# Crystals of space group Pm-3m that contain silver: volume per atom, density and formation energy

Included here are 8 crystals of space group Pm-3m that contain silver, each with its volume per atom, density and formation energy. The calculations were carried out in VASP at the LDA level.

\begin{tabular}{lrrr}
\hline
crystal & volume per atom (Å³) & density (g/cm³) & formation energy (eV/atom) \\
\hline
RbAg3Cl4 & 22.1 & 5.2 & -0.76 \\
Sc8Al4CuAg3 & 18.5 & 4.8 & -0.37 \\
Li2AgBi & 17.8 & 7.7 & -0.30 \\
Sc8Al4Cu3Ag & 17.8 & 4.5 & -0.35 \\
YAg3C & 16.4 & 8.6 & 0.51 \\
ScAg3C & 15.4 & 8.2 & 0.55 \\
HfAg3C & 15.4 & 11.1 & 0.88 \\
Al8NiAg7 & 15.1 & 7.1 & -0.09 \\
\hline
\end{tabular}

There is a broad tendency for a higher formation energy to go with a smaller volume per atom. ScAg3C and Al8NiAg7 go against this tendency. The formation energy of ScAg3C is higher (0.55 eV/atom compared with -0.09 eV/atom), but its volume per atom, at 15.4 Å³, is larger than the 15.1 Å³ of Al8NiAg7. RbAg3Cl4 has the largest volume per atom of all entries, at 22.1 Å³. At the other end is Al8NiAg7, with 15.1 Å³. Taking only the 3 crystals that contain carbon, the mean volume per atom comes to 15.7 Å³. The other crystals give a mean of 18.3 Å³.